For 11 point defects in crystals that contain oxygen, the substitution energy and gap between filled and empty levels were calculated with r2SCAN using GPAW 26.7.0, and the results are collected in the table below.

| crystal | crystal structure | defect | substitution energy (eV) | gap between filled and empty levels (eV) |
|---|---|---|---|---|
| Ag2O | Pn-3m | N-doped, cell of 24 atoms | 3.13 | 0.000 |
| AlAgO2 | P6_3/mmc | Au-doped, cell of 32 atoms | 0.25 | 1.569 |
| WMoO6 | P4mm | Nb-doped, cell of 32 atoms | 0.00 | 0.000 |
| ZrHf2SnO8 | Pmmm | La-doped, cell of 24 atoms | 4.45 | 0.000 |
| CaH2CClO3 | C2/m | Sc-doped, cell of 32 atoms | 0.92 | 0.694 |
| La2O3 | Ia-3 | Y-doped, cell of 40 atoms | -0.35 | 3.811 |
| LuVO4 | I4_1/a | La-doped, cell of 24 atoms | 0.16 | 3.017 |
| PbAs2O6 | P-31m | Ti-doped, cell of 27 atoms | -4.35 | 0.000 |
| PbO2 | P4_2/mnm | Sn-doped, cell of 24 atoms | -2.51 | 0.000 |
| SiGe2SnO8 | Imm2 | Sb-doped, cell of 36 atoms | 2.72 | 0.000 |
| SrCaO2 | R-3m | N-doped, cell of 28 atoms | 5.63 | 1.081 |

No clear trend links the gap between filled and empty levels to the substitution energy across this set. Of the crystals listed, N-doped SrCaO2 has the highest substitution energy (5.63 eV) and Ti-doped PbAs2O6 the lowest (-4.35 eV).